Crystals that contain sulfur: maximum atomic spin moment and density of states near the Fermi level

The table below holds 7 crystals that contain sulfur. Its columns give the maximum atomic spin moment and density of states near the Fermi level. The values come from calculations with PBE in CP2K. These calculations use structures that were relaxed with PBEsol. Note the difference in origin: the mean atomic mass is set by the formula, while the other values are calculated.

\begin{tabular}{lrrr}
\hline
crystal & mean atomic mass (u) & max. spin moment of an atom (μB) & DOS within 0.2 eV of the Fermi level (states/eV per atom) \\
\hline
Mn3HgTe3S (P3m1) & 98 & 4.82 & 0.261 \\
YCrAsS (P4/nmm) & 62 & 3.41 & 0.235 \\
Cr3S4 (C2/m) & 41 & 2.93 & 0.498 \\
ZnCoSO (P3m1) & 43 & 2.56 & 0.310 \\
VAlS3 (R32) & 35 & 2.24 & 0.507 \\
CrWS6 (P4/mmm) & 54 & 1.79 & 0.935 \\
InCo3BiS2 (R-3m) & 81 & 0.34 & 0.380 \\
\hline
\end{tabular}

- The maximum atomic spin moment is largest for Mn3HgTe3S (4.82 μB). It is smallest for InCo3BiS2 (0.34 μB).
- Crystals with a higher density of states near the Fermi level mostly have a smaller maximum atomic spin moment. This is a tendency, not a strict rule.
- One exception is VAlS3 against InCo3BiS2. VAlS3 has the higher density of states near the Fermi level (0.507 states/eV per atom against 0.380 states/eV per atom). Yet its maximum atomic spin moment is larger: 2.24 μB against 0.34 μB.